Calculations with MACE-MPA-0+D3(BJ) in MACE yielded the density and volume per atom of 9 crystals that contain indium, which are listed below. Unlike the other columns, the mean atomic mass is determined by the formula alone and is not a result of the calculations.

| crystal | structure | density (g/cm³) | mean atomic mass (u) | volume per atom (Å³) |
|---|---|---|---|---|
| In6TeSe2S3 | Cm | 5.03 | 89.22 | 29.478 |
| GaIn4As5 | Imm2 | 5.45 | 90.36 | 27.556 |
| AlIn3As4 | Amm2 | 5.15 | 83.89 | 27.049 |
| Ga2In3As3P2 | R3m | 5.06 | 77.06 | 25.298 |
| AlGaIn3P5 | Pm | 4.20 | 59.60 | 23.564 |
| In2GeSnO7 | Cm | 5.75 | 48.45 | 13.998 |
| InAlN2 | P-4m2 | 5.56 | 42.45 | 12.668 |
| TaNbIn2O8 | P2 | 7.06 | 52.62 | 12.370 |
| ScAlIn2O6 | R3 | 5.76 | 39.76 | 11.451 |

For most of the crystals, a higher density goes together with a smaller volume per atom. An exception is GaIn4As5: its density (5.45 g/cm³) is higher than that of AlGaIn3P5 (4.20 g/cm³), yet its volume per atom (27.556 Å³) is larger than that of AlGaIn3P5 (23.564 Å³). A larger volume per atom would by itself lower the density of GaIn4As5. However, its mean atomic mass of 90.36 u, compared with 59.60 u for AlGaIn3P5, more than compensates, and as density is the mean atomic mass divided by the volume per atom, GaIn4As5 ends up the denser crystal. Of all entries, TaNbIn2O8 shows the highest density, 7.06 g/cm³, and AlGaIn3P5 the lowest, 4.20 g/cm³.